This table covers 7 crystals that contain caesium. Listed are effective hole mass and formation energy, calculated at the r2SCAN level with GPAW 26.7.0.

```
crystal               hole mass (mₑ)  formation energy (eV/atom)
Cs3CuS (P6_3/mmc)                3.4                      -0.411
Cs2CaV4O12 (P4/mmm)              2.8                      -2.657
Cs4Te5Se (Cm)                    2.2                      -0.910
CsRb3Ga4S8 (C2)                  1.8                      -1.235
Cs2TaAgS4 (Fddd)                 1.7                      -1.295
Cs3RbLi2In2I12 (R3m)             1.0                      -1.406
Cs3RbAu4 (Im-3m)                 0.2                      -0.359
```

Across these crystals, formation energy and effective hole mass vary without a clear connection.